For 11 crystals of three elements, we calculated the Fermi velocity and density of states near the Fermi level with optB88-vdW, running VASP. Here is what came out. All geometries come from an earlier relaxation with PBEsol. The mean atomic mass is given by the formula of each crystal and is not an output of the calculations.

```
crystal                mean Fermi velocity (×10⁵ m/s)  mean atomic mass (u)  DOS within 0.2 eV of the Fermi level (states/eV per atom)
MnCoNi2 (P2/m)                                   2.41                  57.8                                                       1.36
CrFeBi2 (P-3m1)                                  2.64                 131.5                                                       1.29
CoCuAg2 (P2/m)                                   2.95                  84.6                                                       0.90
CrFeP2 (P-3m1)                                   2.24                  42.4                                                       0.67
CrFeAs2 (P-3m1)                                  3.58                  64.4                                                       0.59
CoRuSi2 (P4/mmm)                                 3.99                  54.0                                                       0.46
Li2GaAu (F-43m)                                 10.20                  70.1                                                       0.30
HfTaC2 (R-3m)                                    7.39                  95.9                                                       0.28
CdSnTe2 (R-3m)                                   6.41                 121.6                                                       0.27
MgCuBi (half-Heusler)                            7.82                  98.9                                                       0.19
GeSn2C (R3m)                                     4.45                  80.5                                                       0.19
```

For the 3 crystals that contain cobalt, the density of states near the Fermi level comes to 0.91 states/eV per atom on average, against 0.47 states/eV per atom for the remaining ones. Where the Fermi velocity is higher, the density of states near the Fermi level is usually lower. Compare Li2GaAu with GeSn2C. The Fermi velocity is higher for Li2GaAu (10.20 ×10⁵ m/s against 4.45 ×10⁵ m/s), but the density of states near the Fermi level of Li2GaAu is higher (0.30 states/eV per atom against 0.19 states/eV per atom). A further exception is CrFeBi2 compared with CrFeP2. Although the Fermi velocity of CrFeBi2 is higher (2.64 ×10⁵ m/s versus 2.24 ×10⁵ m/s), its density of states near the Fermi level is higher (1.29 states/eV per atom versus 0.67 states/eV per atom).